**Crystals of space group P3m1 compared by band gap and minimum optical phonon frequency**

This table summarises the band gap and minimum optical phonon frequency of 11 crystals of space group P3m1. The values are not measured but were calculated with WC in GPAW.

```
crystal   band gap (eV)  min. optical phonon at Γ (cm⁻¹)
ZnHgSe2           0.000                               30
AlGaBiSb          0.000                               31
AlGaSbP           0.000                               50
Ga3AsP2           1.056                               60
Al3As2P           1.258                               65
Al3AsP2           1.218                               75
LiAlS2            1.433                               78
ZnBeS2            2.957                              108
ScInN2            1.438                              122
MgSnN2            0.000                              126
ScInO3            2.203                              135
```

The minimum optical phonon frequency ranges from 30 cm⁻¹ for ZnHgSe2 to 135 cm⁻¹ for ScInO3. As a rule, though with some exceptions, the crystals with a higher minimum optical phonon frequency are also those with a larger band gap. One departure concerns MgSnN2 and Al3As2P. With a minimum optical phonon frequency of 126 cm⁻¹, MgSnN2 exceeds Al3As2P (65 cm⁻¹), while its band gap, at 0.000 eV, is smaller than that of Al3As2P, at 1.258 eV. Of the crystals in the table, 3 contain gallium. Their mean minimum optical phonon frequency is 47 cm⁻¹, while that of the remaining crystals is 92 cm⁻¹.